The table lists 12 point defects in crystals that contain selenium. For each crystal it gives the outward shift of the neighbours, maximum shift of a host atom and density of states near the Fermi level. All values were calculated with rVV10 in the unnamed plane-wave code.

```
crystal     crystal structure                                                defect  mean outward shift of neighbours (Å)  max. shift of a host atom (Å)  DOS within 0.4 eV of the Fermi level (states/eV per atom)
Zr3TiTe7Se               P3m1     Ti-on-Te antisite (site 2 of 7), cell of 36 atoms                                -0.075                           0.14                                                       0.67
P8TeSe3                  P3m1      Se-on-P antisite (site 3 of 8), cell of 48 atoms                                 0.344                           0.79                                                       0.34
AuSe                     C2/m            Au vacancy (2-fold site), cell of 23 atoms                                 0.545                           0.95                                                       0.23
NbWSe4                  P-6m2           Se vacancy (next to 3 Nb), cell of 23 atoms                                 0.183                           0.39                                                       0.27
PdSe2                    Pa-3                          Pd vacancy, cell of 23 atoms                                 0.008                           0.07                                                       0.59
Zr2TiSe4S2               P3m1            Se vacancy (site 1 of 4), cell of 35 atoms                                 0.032                           0.12                                                       0.43
Hf3TaSe6S2               P2/m  Se vacancy (next to 1 Hf and 2 Ta), cell of 35 atoms                                 0.416                           0.49                                                       0.28
NbWSe3S                  Pmm2     W-on-Nb antisite (next to 6 Se), cell of 24 atoms                                -0.036                           0.07                                                       0.38
Hf4TiSe10               P-3m1            Se vacancy (site 4 of 5), cell of 59 atoms                                 0.300                           0.32                                                       0.28
Mo4Te5Se3                  Pm     Mo-on-Te antisite (site 4 of 5), cell of 24 atoms                                -0.105                           0.21                                                       0.45
MnSb2Se4                 C2/m            Mn vacancy (site 2 of 2), cell of 27 atoms                                 0.013                           0.24                                                       0.24
NbW3Se8                 P-6m2      W-on-Se antisite (site 2 of 4), cell of 36 atoms                                -0.174                           0.17                                                       0.34
```

The highest density of states near the Fermi level belongs to the Ti-on-Te antisite in Zr3TiTe7Se, with 0.67 states/eV per atom. The lowest belongs to the Au vacancy in AuSe, with 0.23 states/eV per atom. Crystals with a larger maximum shift of a host atom mostly have a lower density of states near the Fermi level. This is a tendency, not a strict rule. An exception: the Se-on-P antisite in P8TeSe3 has a maximum shift of a host atom of 0.79 Å, above the 0.24 Å of the Mn vacancy in MnSb2Se4. Its density of states near the Fermi level, 0.34 states/eV per atom, is higher than the 0.24 states/eV per atom of the Mn vacancy in MnSb2Se4.